### Calculated effective hole mass, effective electron mass and minimum direct gap of crystals that contain phosphorus

Calculated values of the effective hole mass, effective electron mass and minimum direct gap are presented for 6 crystals that contain phosphorus. The calculations were carried out with Elk at the LDA level. Structural relaxation was carried out beforehand at the PBEsol level. The mean atomic mass requires no calculation, as it is fixed by the chemical formula.

| crystal | hole mass (mₑ) | electron mass (mₑ) | mean atomic mass (u) | minimum direct gap (eV) |
|---|---|---|---|---|
| GaP (zinc blende) | 0.20 | 0.313 | 50 | 1.666 |
| AlInP2 (R3m) | 0.24 | 0.314 | 51 | 1.426 |
| GaAlP2 (R3m) | 0.25 | 0.322 | 40 | 1.693 |
| Al2AsP (R3m) | 0.27 | 0.317 | 40 | 2.093 |
| AlBSbP (P3m1) | 0.28 | 0.264 | 48 | 1.148 |
| Ca4SbPO (I4mm) | 0.32 | 0.230 | 47 | 1.182 |

On the whole, the data show a positive tendency, with a larger effective electron mass mostly found alongside a larger minimum direct gap. Comparing GaP with AlInP2 illustrates a departure from the trend. With a minimum direct gap of 1.666 eV against 1.426 eV, GaP might be expected to follow the pattern, yet its effective electron mass of 0.313 mₑ is smaller than the 0.314 mₑ found for AlInP2. Across the table, the effective electron mass spans from 0.230 mₑ in Ca4SbPO up to 0.322 mₑ in GaAlP2.